Results for hafnium-doped crystals that contain nitrogen: distance to the site's neighbours and change in volume per atom

We calculated distance to the site's neighbours and change in volume per atom for 11 hafnium-doped crystals that contain nitrogen with MACE-MPA-0 in MACE 0.3.16, and the results are collected in the table below.

| crystal | crystal structure | defect | mean distance to neighbours (Å) | change in volume (%) |
|---|---|---|---|---|
| Zr2CN | R-3m | Hf-doped, cell of 28 atoms | 2.299 | −0.36 |
| Zr3TiN4 | Pm-3m | Hf-doped, cell of 32 atoms | 2.274 | 0.80 |
| YScIn2N4 | Pmmm | Hf-doped, cell of 32 atoms | 2.266 | −1.32 |
| ZrN | rock salt | Hf-doped, cell of 32 atoms | 2.255 | −0.30 |
| Sc2InN3 | Immm | Hf-doped, cell of 30 atoms | 2.228 | 0.05 |
| Zr2InN | P6_3/mmc | Hf-doped, cell of 32 atoms | 2.221 | −0.23 |
| YSc2Al2N5 | R3m | Hf-doped, cell of 40 atoms | 2.208 | −0.07 |
| Sc2GaN3 | C2/m | Hf-doped, cell of 24 atoms | 2.204 | 0.25 |
| ZrTiN2 | R-3m | Hf-doped, cell of 28 atoms | 2.200 | 1.67 |
| YAl4N5 | C2/m | Hf-doped, cell of 60 atoms | 2.174 | 1.82 |
| ScAl3N4 | Cm | Hf-doped, cell of 32 atoms | 2.044 | 0.39 |

The largest distance to the site's neighbours in the table belongs to Hf-doped Zr2CN, at 2.299 Å, and the smallest to Hf-doped ScAl3N4, at 2.044 Å. Sorting by distance to the site's neighbours mostly sorts by change in volume per atom in reverse: crystals with a larger distance to the site's neighbours generally show a smaller change in volume per atom. The trend breaks for Hf-doped Zr3TiN4 and Hf-doped Zr2InN. With 2.274 Å against 2.221 Å, the distance to the site's neighbours of Hf-doped Zr3TiN4 is larger, while its change in volume per atom of 0.80 % is larger than the −0.23 % of Hf-doped Zr2InN. Another exception is Hf-doped ZrTiN2 compared with Hf-doped ScAl3N4. Hf-doped ZrTiN2 has the larger distance to the site's neighbours (2.200 Å against 2.044 Å), yet its change in volume per atom of 1.67 % is larger than the 0.39 % of Hf-doped ScAl3N4. Crystals that contain aluminium (3 of them) average 2.142 Å in distance to the site's neighbours, compared with 2.243 Å for the remainder.